This table collects calculated distance to the site's neighbours, substitution energy and change in volume per atom for 9 point defects in crystals that contain aluminium, obtained with MACE-MPA-0 as implemented in MACE.

| crystal | crystal structure | defect | mean distance to neighbours (Å) | substitution energy (eV) | change in volume (%) |
|---|---|---|---|---|---|
| Cs2AlAgCl6 | Fm-3m | Sn-doped, cell of 40 atoms | 2.758 | 1.731 | 5.74 |
| ZnAlNO | Pmc2_1 | As-doped, cell of 32 atoms | 2.291 | 6.504 | 4.56 |
| Al4C3 | R-3m | Pb-doped, cell of 28 atoms | 2.143 | 3.942 | 4.51 |
| AlGa4N5 | R3m | Cd-doped, cell of 40 atoms | 2.165 | 3.095 | 1.97 |
| AlGa2As3 | P3m1 | Te-doped, cell of 24 atoms | 2.695 | 0.324 | 1.66 |
| AlCoAg | P3m1 | Li-doped, cell of 27 atoms | 2.837 | −0.768 | 0.20 |
| Al3BiSbAs | P3m1 | Ga-doped, cell of 24 atoms | 2.616 | 0.023 | 0.02 |
| Al2In2SbAs3 | R3m | Sn-doped, cell of 32 atoms | 2.716 | 0.559 | −0.12 |
| Al3Pd4Ge | R3 | Si-doped, cell of 32 atoms | 2.789 | −0.317 | −0.63 |

Where the change in volume per atom is larger, the substitution energy is in most cases higher too. This does not hold for Sn-doped Cs2AlAgCl6 and Pb-doped Al4C3. The change in volume per atom of Sn-doped Cs2AlAgCl6 is larger (5.74 % against 4.51 %), while its substitution energy is lower (1.731 eV against 3.942 eV).

For these neutral defects, the energies assume that atoms are exchanged with the pure elements.